**Crystals that contain cadmium: minimum direct gaps**

Calculations with GLLB-SC in GPAW 26.7.0 supplied the minimum direct gaps for the 10 crystals that contain cadmium listed here. Before these calculations, the structures were relaxed with a different method, PBE. The mean atomic mass is included for reference. It depends only on the formula and not on any calculation.

```
crystal            minimum direct gap (eV)  mean atomic mass (u)
Zn3CdO4 (Amm2)                         1.5                    47
AlGaCdS4 (P2)                          4.1                    48
ZnCdPt2F12 (P-1)                       3.6                    50
CdS (wurtzite)                         2.3                    72
Be3CdHgSe5 (Imm2)                      2.1                    73
MgCdSe2 (P6_3mc)                       2.5                    74
ZnCdHgS3 (Cm)                          1.6                    79
CdAs (Pbca)                            0.6                    94
Cd4Te3Se (P-43m)                       1.1                   114
ZnCdHgTe3 (P3m1)                       0.4                   127
```

The spread in minimum direct gap is bounded by ZnCdHgTe3, at 0.4 eV, and AlGaCdS4, at 4.1 eV. A larger minimum direct gap usually goes along with a lower mean atomic mass, although the pattern is not strict. The trend fails for MgCdSe2 against Zn3CdO4: MgCdSe2 leads in minimum direct gap (2.5 eV against 1.5 eV), but its mean atomic mass is higher (74 u against 47 u).